## Calculated heat capacity at 300 K and linear thermal expansion coefficient at 300 K for crystals of two elements

For 14 crystals of two elements I calculated the heat capacity at 300 K and linear thermal expansion coefficient at 300 K with PBEsol, using VASP, and collected the results below.

| crystal | isobaric heat capacity at 300 K (J/(K·mol of atoms)) | linear thermal expansion at 300 K (×10⁻⁶/K) |
|---|---|---|
| TaN (NiAs type) | 19.03 | 5 |
| WB (I4_1/amd) | 19.13 | 5 |
| CO2 (P4_32_12) | 11.72 | 6 |
| Sc2O3 (C2/m) | 19.34 | 7 |
| HfNi (Cmcm) | 24.61 | 8 |
| AlPt3 (I4/mcm) | 24.41 | 9 |
| LaAs (rock salt) | 24.46 | 10 |
| Be5Pt (F-43m) | 17.10 | 10 |
| Ga2Ru (Fddd) | 23.70 | 10 |
| Ag3Pt (Cu3Au type) | 25.10 | 13 |
| AlCl3 (R-3c) | 23.05 | 19 |
| Mg5Al3 (Amm2) | 24.33 | 23 |
| Al3In (Cu3Au type) | 25.48 | 27 |
| K2Se (antifluorite) | 25.21 | 28 |

Crystals with a larger linear thermal expansion coefficient at 300 K mostly have a higher heat capacity at 300 K as well, though not in every case. Compare AlCl3 and HfNi: AlCl3 has a linear thermal expansion coefficient at 300 K of 19 ×10⁻⁶/K and HfNi one of 8 ×10⁻⁶/K, so AlCl3 has the larger linear thermal expansion coefficient at 300 K. Its heat capacity at 300 K is lower, though: 23.05 J/(K·mol of atoms) for AlCl3, 24.61 J/(K·mol of atoms) for HfNi.

The same thing happens with Be5Pt and Sc2O3. With 10 ×10⁻⁶/K, Be5Pt has the larger linear thermal expansion coefficient at 300 K (against 7 ×10⁻⁶/K for Sc2O3), but its heat capacity at 300 K is lower: 17.10 J/(K·mol of atoms) against 19.34 J/(K·mol of atoms). Of all the crystals here, CO2 has the lowest heat capacity at 300 K, 11.72 J/(K·mol of atoms), and Al3In the highest, 25.48 J/(K·mol of atoms).